Here you'll find 15 tin-doped crystals. For each, the distance to the site's neighbours and maximum atomic spin moment were calculated with r2SCAN in VASP.

| crystal | crystal structure | defect | mean distance to neighbours (Å) | max. spin moment of an atom (μB) |
|---|---|---|---|---|
| Na3SbO4 | P-43n | Sn-doped, cell of 32 atoms | 1.9675 | 0.18 |
| AlN | wurtzite | Sn-doped, cell of 48 atoms | 2.1576 | 0.18 |
| BaLaAlS4 | P2_1/m | Sn-doped, cell of 28 atoms | 2.4850 | 0.19 |
| Ga2TeS2 | I4_1md | Sn-doped, cell of 30 atoms | 2.6824 | 0.25 |
| BN | – | Sn-doped, sheet, cell of 32 atoms | 2.0056 | 0.29 |
| ScAl2GaO6 | R3 | Sn-doped, cell of 40 atoms | 2.1912 | 0.32 |
| LuAl2BiO6 | R3 | Sn-doped, cell of 40 atoms | 2.2806 | 0.37 |
| Na3BiO4 | P2/c | Sn-doped, cell of 32 atoms | 2.0930 | 0.41 |
| LaScAl2O6 | Imm2 | Sn-doped, cell of 40 atoms | 2.0249 | 0.46 |
| CrCuS2 | R3m | Sn-doped, cell of 28 atoms | 2.6745 | 3.01 |
| MgMnO3 | R-3 | Sn-doped, cell of 40 atoms | 2.0669 | 3.40 |
| Mn2Sb | P4/nmm | Sn-doped, cell of 24 atoms | 2.8220 | 3.97 |
| AlFeBi2O6 | R3 | Sn-doped, cell of 40 atoms | 2.1656 | 4.08 |
| Ba2NbFeO6 | Fm-3m | Sn-doped, cell of 40 atoms | 2.0858 | 4.12 |
| MnGeO3 | R-3 | Sn-doped, cell of 40 atoms | 2.0581 | 4.51 |

The distance to the site's neighbours doesn't follow the maximum atomic spin moment in any obvious pattern across this table. The 3 crystals that contain manganese have a mean maximum atomic spin moment of 3.96 μB, the others one of 1.16 μB.